### Calculated effective electron mass, band gap and effective hole mass of crystals of three elements

Values of effective electron mass, band gap and effective hole mass are given for 11 crystals of three elements. They were obtained from PBE+D3 calculations run in Quantum ESPRESSO. All calculations use structures previously relaxed with PBEsol. The mean atomic mass is not a calculated result. It follows from the chemical formula.

| crystal | mean atomic mass (u) | electron mass (mₑ) | band gap (eV) | hole mass (mₑ) |
|---|---|---|---|---|
| Li5AsO (F-43m) | 17.9 | 0.091 | 0.47 | 0.2 |
| InAlN2 (Cm) | 42.5 | 0.163 | 1.14 | 0.5 |
| Ga2AsP (P-4m2) | 61.3 | 0.076 | 1.11 | 0.2 |
| Al2AsP (P-4m2) | 40.0 | 0.297 | 1.24 | 0.3 |
| SiSn5C6 (P31m) | 57.8 | 0.172 | 1.54 | 0.4 |
| Zn6Te5Se (Cm) | 92.4 | 0.097 | 1.15 | 0.2 |
| Ga2HgS4 (Ama2) | 66.9 | 0.214 | 0.70 | 0.4 |
| KNa2Cl3 (Immm) | 31.9 | 0.419 | 5.04 | 1.5 |
| Li5SbO (F-43m) | 24.6 | 0.133 | 0.82 | 0.3 |
| RbInH4 (I-4m2) | 34.1 | 0.405 | 3.40 | 0.9 |
| Si2SnC3 (Cmc2_1) | 35.2 | 0.340 | 2.49 | 0.6 |

Crystals with a larger effective electron mass tend to have a larger effective hole mass. The trend does not hold for Al2AsP relative to InAlN2: effective electron mass 0.297 mₑ against 0.163 mₑ, effective hole mass 0.3 mₑ against 0.5 mₑ. The crystal with the larger effective electron mass thus has the smaller effective hole mass. The effective electron mass ranges from 0.076 mₑ for Ga2AsP to 0.419 mₑ for KNa2Cl3. The band gaps obtained with PBE+D3 are as a rule smaller than measured band gaps.